For this comparison I took 10 point defects in crystals that contain tellurium and calculated their maximum shift of a host atom and outward shift of the neighbours with PBE+D3(BJ), using GPAW 26.7.0.

```json
[
  {"crystal": "ZnSiGe2Te2", "crystal structure": "R3m", "defect": "Te-on-Zn antisite, cell of 24 atoms", "max. shift of a host atom (Å)": 1.6, "mean outward shift of neighbours (Å)": 0.36},
  {"crystal": "GaInTe2", "crystal structure": "P-6m2", "defect": "Ga vacancy, cell of 31 atoms", "max. shift of a host atom (Å)": 1.3, "mean outward shift of neighbours (Å)": -0.52},
  {"crystal": "GaInTeSe", "crystal structure": "P3m1", "defect": "Se vacancy (next to 3 Ga), cell of 31 atoms", "max. shift of a host atom (Å)": 0.9, "mean outward shift of neighbours (Å)": 0.51},
  {"crystal": "HfSnTe2Se2", "crystal structure": "Pm", "defect": "Se vacancy (next to 1 Hf and 2 Sn), cell of 23 atoms", "max. shift of a host atom (Å)": 0.8, "mean outward shift of neighbours (Å)": -0.02},
  {"crystal": "Bi4Te3S3", "crystal structure": "Cm", "defect": "Te vacancy (next to 6 Bi), cell of 29 atoms", "max. shift of a host atom (Å)": 0.4, "mean outward shift of neighbours (Å)": -0.20},
  {"crystal": "GaIn3TeSe3", "crystal structure": "P3m1", "defect": "Se vacancy (site 1 of 3), cell of 31 atoms", "max. shift of a host atom (Å)": 0.3, "mean outward shift of neighbours (Å)": -0.27},
  {"crystal": "Mo2TeSe3", "crystal structure": "P3m1", "defect": "Mo vacancy (next to 3 Se and 3 Te), cell of 23 atoms", "max. shift of a host atom (Å)": 0.1, "mean outward shift of neighbours (Å)": -0.09},
  {"crystal": "Mo2TeSeS2", "crystal structure": "P3m1", "defect": "S vacancy (site 2 of 2), cell of 23 atoms", "max. shift of a host atom (Å)": 0.1, "mean outward shift of neighbours (Å)": -0.01},
  {"crystal": "WMo3Te2Se3S3", "crystal structure": "Pm", "defect": "Se vacancy (site 3 of 3), cell of 23 atoms", "max. shift of a host atom (Å)": 0.0, "mean outward shift of neighbours (Å)": -0.03},
  {"crystal": "Mo2TeSe2S", "crystal structure": "P3m1", "defect": "Se-on-Te antisite, cell of 24 atoms", "max. shift of a host atom (Å)": 0.0, "mean outward shift of neighbours (Å)": -0.03}
]
```

The 4 crystals that contain molybdenum have a mean maximum shift of a host atom of 0.1 Å, the others one of 0.9 Å. I looked for a link between the outward shift of the neighbours and the maximum shift of a host atom in these crystals and did not find a clear one.